Minimum optical phonon frequency, mean nearest-neighbour distance and formation energy of crystals that contain aluminium

We calculated the minimum optical phonon frequency, mean nearest-neighbour distance and formation energy of 13 crystals that contain aluminium with PBEsol, running the calculations in the unnamed code. The table gathers the results.

| crystal | min. optical phonon at Γ (cm⁻¹) | mean nearest-neighbour distance (Å) | formation energy (eV/atom) |
|---|---|---|---|
| ScAlO3 (cubic perovskite) | −264.7 | 1.9537 | −2.94 |
| Sc2AlInO6 (P-6m2) | −130.2 | 1.9965 | −2.87 |
| BaTiAl2O6 (R32) | −322.3 | 1.9197 | −2.78 |
| GaAlN2 (P-6m2) | −281.8 | 1.9101 | −0.83 |
| Ti3Al2WC2 (P3m1) | 86.8 | 2.2687 | −0.65 |
| Ti2Al2NiCu2Pt (P-4m2) | 68.0 | 2.5730 | −0.61 |
| LuAl2 (cubic Laves) | 110.8 | 2.8688 | −0.50 |
| TiAl3 (Cu3Au type) | 262.5 | 2.7919 | −0.38 |
| TiTa2Al9 (Fmmm) | 100.7 | 2.6928 | −0.36 |
| NbAl5 (R-3c) | 136.1 | 2.7370 | −0.24 |
| TiAlCu (half-Heusler) | 266.8 | 2.4889 | −0.19 |
| AlIn2Sb3 (P3m1) | 30.1 | 2.7394 | −0.08 |
| Al3In (P-6m2) | 34.9 | 2.8634 | 0.12 |

As a rough rule, crystals with a higher formation energy also tend to have a larger mean nearest-neighbour distance. Not every pair follows this rule. TiAlCu has a higher formation energy than LuAl2 (−0.19 eV/atom against −0.50 eV/atom), yet its mean nearest-neighbour distance is smaller: 2.4889 Å against 2.8688 Å. If we take only the crystals that contain oxygen, there are 3 of them, and their mean formation energy is −2.86 eV/atom. The remaining ones come to −0.37 eV/atom. The highest formation energy belongs to Al3In (0.12 eV/atom), the lowest to ScAlO3 (−2.94 eV/atom). Newcomers are often puzzled by negative phonon frequencies in tables like this one. By convention, a negative entry marks an imaginary frequency, and an imaginary frequency tells us the structure cannot be stable in this form.